For this table we took 19 crystals of three elements and ran PBEsol calculations in VASP 6.6.1 to get their density of states near the Fermi level and net spin moment per atom.

| crystal | structure | DOS within 0.2 eV of the Fermi level (states/eV per atom) | net moment per atom (μB) |
|---|---|---|---|
| MnCoSn2 | Heusler | 1.48 | 0.681 |
| ZrGa2Fe2 | I4/mmm | 0.59 | 0.804 |
| CoNiRu | P2_1/m | 1.46 | 0.455 |
| CrNiB8 | C2/m | 0.45 | 0.003 |
| Mn2PBr | R-3m | 0.67 | 1.360 |
| CrHSe2 | Cmcm | 0.14 | 0.750 |
| Fe5Co2Ni3 | P4/mmm | 0.93 | 1.740 |
| CaHfFe4 | F-43m | 0.79 | 0.899 |
| CoRhAs | P-62m | 1.20 | 0.376 |
| Co3IrRu2 | P-3m1 | 1.13 | 0.761 |
| CoPtW6 | Pm-3 | 1.11 | 0.164 |
| FeCo2Ni4 | R-3m | 1.09 | 1.173 |
| VBiTe4 | C2/m | 0.83 | 0.215 |
| MnCo2Pd2 | R3m | 1.09 | 1.507 |
| NaMnCl4 | Cmmm | 0.25 | 0.667 |
| HfTiSi | half-Heusler | 1.35 | 0.968 |
| Mn3PdN | Pm-3m | 0.85 | 1.753 |
| MgMoF6 | R-3 | 0.87 | 0.250 |
| CoNiPt2 | I-4m2 | 1.21 | 0.799 |

Here density of states near the Fermi level did not follow net spin moment per atom in either direction in any clear way. ZrGa2Fe2 and CoNiPt2 had nearly the same net spin moment per atom, 0.804 μB and 0.799 μB, but clearly different densities of states near the Fermi level, 0.59 states/eV per atom and 1.21 states/eV per atom.